Mean nearest-neighbour distance and effective electron mass computed for crystals that contain aluminium

Using SIESTA at the LDA level, we obtain the mean nearest-neighbour distance and effective electron mass for 16 crystals that contain aluminium. The table below summarizes them. Unlike the other columns, the mean atomic mass requires no calculation, since the formula determines it.

```
crystal            mean nearest-neighbour distance (Å)  mean atomic mass (u)  electron mass (mₑ)
AlIn2AsP2 (Cm)                                    2.44                  65.6                0.08
AlGa6InAs8 (Pm)                                   2.45                  72.5                0.03
ZnAl4CdO8 (F-43m)                                 1.92                  29.6                0.34
AlB2N3 (Imm2)                                     1.61                  15.1                0.40
Zn2Al3InO8 (R-3m)                                 1.93                  32.5                0.32
ScAlIn2N4 (R3m)                                   2.20                  44.7                0.35
AlGa4Sb2P3 (Cm)                                   2.40                  64.2                0.23
AlBiO3 (R3m)                                      1.95                  56.8                0.25
Al2GaInO6 (Cm)                                    1.84                  33.5                0.30
AlGa2As2P (I-4m2)                                 2.40                  57.9                0.09
Al5GaN6 (P3m1)                                    1.89                  24.1                0.35
Y2AlInN4 (P3m1)                                   2.07                  47.0                0.18
Al2Cu2TeS3 (C2)                                   2.30                  50.6                0.27
Al4AsP3 (Amm2)                                    2.37                  34.5                0.30
AlGa3B2N6 (Cm)                                    1.65                  28.5                0.40
Al3InAs4 (P-43m)                                  2.48                  61.9                0.15
```

A higher mean atomic mass tends to go with a smaller effective electron mass in this table. ScAlIn2N4 and Zn2Al3InO8 depart from the trend. With a mean atomic mass of 44.7 u, ScAlIn2N4 exceeds Zn2Al3InO8 (32.5 u), yet the effective electron mass of ScAlIn2N4, 0.35 mₑ, is larger than that of Zn2Al3InO8, 0.32 mₑ. AlBiO3 and AlGa2As2P have nearly the same mean atomic mass, 56.8 u and 57.9 u, yet their effective electron mass differs clearly: 0.25 mₑ against 0.09 mₑ. The 5 crystals that contain arsenic have a mean effective electron mass of 0.13 mₑ, the others one of 0.31 mₑ.